**A table of maximum gap near the Fermi level and defect formation energy for nitrogen vacancies**

In this section we turn to 6 nitrogen vacancies, whose maximum gap near the Fermi level and defect formation energy were calculated with PBEsol using GPAW and are set out in the table below.

| crystal | crystal structure | defect | max. gap near the Fermi level (eV) | defect formation energy (eV) |
|---|---|---|---|---|
| Sn3N4 | P6_3/m | N vacancy (site 1 of 2), cell of 27 atoms | 0.7 | 1.6 |
| AlIn3PN3 | Pm | N vacancy (site 1 of 3), cell of 31 atoms | 0.3 | 1.8 |
| YSc3InN5 | Cm | N vacancy (next to 2 In and 4 Sc), cell of 29 atoms | 0.4 | 2.3 |
| ScAlInN3 | P3m1 | N vacancy (next to 3 Al and 3 In), cell of 23 atoms | 1.0 | 2.6 |
| InAlN2 | P3m1 | N vacancy (next to 3 Al and 1 In), cell of 35 atoms | 1.5 | 3.8 |
| Si2GeN4 | R3m | N vacancy (site 3 of 4), cell of 27 atoms | 0.8 | 4.3 |

The maximum gap near the Fermi level and the defect formation energy tend to go together: where the maximum gap near the Fermi level is larger, the defect formation energy is mostly higher as well. Compare the N vacancy in Sn3N4 and the N vacancy in AlIn3PN3. Although the maximum gap near the Fermi level of the N vacancy in Sn3N4 is larger (0.7 eV against 0.3 eV), its defect formation energy (1.6 eV) is lower than the 1.8 eV of the N vacancy in AlIn3PN3. The largest maximum gap near the Fermi level in the table belongs to the N vacancy in InAlN2 and the smallest to the N vacancy in AlIn3PN3, the two values being 1.5 eV and 0.3 eV.